# Table of maximum atomic spin moment and density of states near the Fermi level for films with (010) faces that contain molybdenum

I ran PBEsol calculations in GPAW 26.7.0 for 7 films with (010) faces that contain molybdenum, and the table gives the maximum atomic spin moment and density of states near the Fermi level that came out of them.

| crystal | crystal structure | film | max. spin moment of an atom (μB) | DOS within 0.2 eV of the Fermi level (states/eV per atom) |
|---|---|---|---|---|
| VWMo3C5(010) | – | 14 Å, V at the surface | 0.7 | 0.4 |
| NbWMo3C5(010) | – | 14 Å, Nb at the surface | 0.3 | 0.4 |
| FeMo(010) | Cmme | 4.2 Å | 2.4 | 1.1 |
| MnMo(010) | Cmmm | 4.2 Å | 1.2 | 1.4 |
| TaWMo3C5(010) | – | 14 Å, Ta at the surface | 0.3 | 0.3 |
| VMo2Si5Ge(010) | Cm | 9.0 Å | 0.7 | 0.6 |
| Fe2Co3Mo(010) | – | 12 Å, Mo at the surface | 2.6 | 1.2 |

As a tendency, the density of states near the Fermi level and the maximum atomic spin moment rise together in this table. Compare MnMo(010) with FeMo(010). Although MnMo(010) has the higher density of states near the Fermi level, 1.4 states/eV per atom against 1.1 states/eV per atom, its maximum atomic spin moment of 1.2 μB is smaller than that of FeMo(010), 2.4 μB.